Table of band gaps: crystals that contain bromine

We calculated the band gaps of 16 crystals that contain bromine with PBE+D3(BJ), using ABINIT 10.8.3. The results are collected in the table. Mind that the mean atomic mass is not calculated here. It is fixed by the chemical formula.

| crystal | structure | band gap (eV) | mean atomic mass (u) |
|---|---|---|---|
| SiPBr | Ima2 | 0.930 | 46 |
| CaMgBr2Cl2 | Cm | 4.472 | 49 |
| Zn2PBr | R3m | 0.000 | 60 |
| MgCdBr2Cl2 | Cm | 3.330 | 61 |
| As2IBrO2 | P4mm | 0.363 | 65 |
| Zn2AsBr | R3m | 0.000 | 71 |
| Mg4I3Br5 | Cm | 3.658 | 73 |
| Zn2SbBr | R3m | 0.000 | 83 |
| LiBiBr4 | C2/m | 2.419 | 89 |
| AgSbBr4 | R-3m | 0.000 | 92 |
| Cs2BrCl | Heusler | 4.793 | 95 |
| Cs2SnBr6 | Fm-3m | 1.189 | 96 |
| BiBrO | P4/nmm | 2.153 | 102 |
| Zn2BiBr | R3m | 0.000 | 105 |
| AgBiBr4 | R-3m | 0.000 | 106 |
| BiSBr | Pnma | 1.881 | 107 |

Compare Zn2PBr and MgCdBr2Cl2. Their mean atomic mass is close (60 u against 61 u), their band gap is not (0.000 eV against 3.330 eV). Knowing the mean atomic mass of a crystal in this table tells little about its band gap. Averaged over the 3 crystals that contain chlorine, the band gap is 4.198 eV. The remaining crystals give a mean of 0.969 eV.